Crystals of space group P6_3/mmc: calculated formation energy, density and mean nearest-neighbour distance

Calculations with MACE-MPA-0, run in MACE, gave the formation energy, density and mean nearest-neighbour distance of 12 crystals of space group P6_3/mmc, which are listed in the table.

```
crystal  formation energy (eV/atom)  density (g/cm³)  mean nearest-neighbour distance (Å)
Mg3Ag                       -0.1187             3.70                                 3.01
YAlO3                       -3.3819             4.51                                 1.95
BaPdS3                      -0.9023             4.90                                 2.60
Ga3Ge                        0.0850             6.15                                 2.97
Nb2CS                       -0.8200             6.87                                 2.32
Co2Si                       -0.3948             7.47                                 2.32
TlCuO2                      -0.7172             7.78                                 1.96
PbSbO2                      -0.9128             7.83                                 2.20
Zn2Ag                       -0.0337             8.48                                 2.65
WAs2                        -0.0545             9.78                                 2.48
YTaN2                       -1.5083            10.31                                 2.26
NbIr3                       -0.5648            18.40                                 2.76
```

The largest mean nearest-neighbour distance in the table was found for Mg3Ag (3.01 Å), the smallest mean nearest-neighbour distance for YAlO3 (1.95 Å). Crystals with a higher formation energy mostly had a larger mean nearest-neighbour distance as well. WAs2 did not follow this tendency. Its formation energy was higher than that of NbIr3 (-0.0545 eV/atom against -0.5648 eV/atom), yet its mean nearest-neighbour distance was smaller, at 2.48 Å against 2.76 Å.